Calculated electron affinity, mean nearest-neighbour distance and band gap of films that contain indium

Quantum ESPRESSO was used with LDA to calculate the electron affinity, mean nearest-neighbour distance and band gap of 12 films that contain indium. The table gives the results.

```
crystal             crystal structure                    film  electron affinity (eV)  mean nearest-neighbour distance (Å)  band gap (eV)
Al3InO6(0001)                       –  9 Å, In at the surface                   2.752                               1.8229           2.03
ScInN2(010)                      Pmmn                   6.8 Å                   3.028                               2.2147           1.40
Al4InSbAs4(010)                  Imm2                   4.1 Å                   3.958                               2.4296           1.38
AlInSbAs(11-20)                  P3m1                   8.5 Å                   4.162                               2.5350           0.98
GaIn2As3(100)                   I-4m2                   8.3 Å                   4.252                               2.5148           0.77
Al3In2As3P2(11-20)                R3m                   8.1 Å                   4.368                               2.4197           1.10
MgGaInO4(11-20)                   R3m                   5.0 Å                   4.394                               1.9248           1.70
InBP2(11-20)                      R3m                   7.2 Å                   4.700                               2.0669           0.51
GaInN2(11-20)                    P3m1                   8.3 Å                   4.897                               1.9379           0.78
InGaZnO4(11-20)                   R3m                   6.6 Å                   4.930                               1.9153           1.68
In2Si2O7(110)                    C2/m                  10.3 Å                   5.161                               1.7098           2.45
In2O3(0001)                      R-3c                   9.6 Å                   5.232                               2.0557           1.49
```

AlInSbAs(11-20) has the largest mean nearest-neighbour distance in the table, at 2.5350 Å. In2Si2O7(110) has the smallest, at 1.7098 Å. Crystals with a larger mean nearest-neighbour distance mostly have a smaller band gap. ScInN2(010) and GaInN2(11-20) break the tendency. With 2.2147 Å, the mean nearest-neighbour distance of ScInN2(010) is larger than the 1.9379 Å of GaInN2(11-20). Its band gap, 1.40 eV, is larger than the 0.78 eV of GaInN2(11-20).